Crystals of the CsCl type and their volume per atom and formation energy

Below you will find 15 crystals of the CsCl type. Their volume per atom and formation energy were computed with SevenNet-l3i5 in SevenNet.

```
crystal	volume per atom (Å³)	formation energy (eV/atom)
LiMg	20.2	-0.06
ScZn	18.8	-0.39
TaNb	18.3	-0.01
InRh	17.1	-0.45
TaRu	16.1	-0.31
CoSn	15.7	0.10
MgRh	15.3	-0.48
ZnPd	14.5	-0.56
CoPt	13.6	0.00
LiPd	13.5	-0.43
CoGe	12.3	-0.10
ZnNi	12.0	-0.26
MnSi	11.2	-0.42
MnFe	11.1	0.08
CoSi	10.8	-0.44
```

Knowing the volume per atom of one of these crystals tells you little about its formation energy. The formation energy ranges from -0.56 eV/atom for ZnPd up to 0.10 eV/atom for CoSn.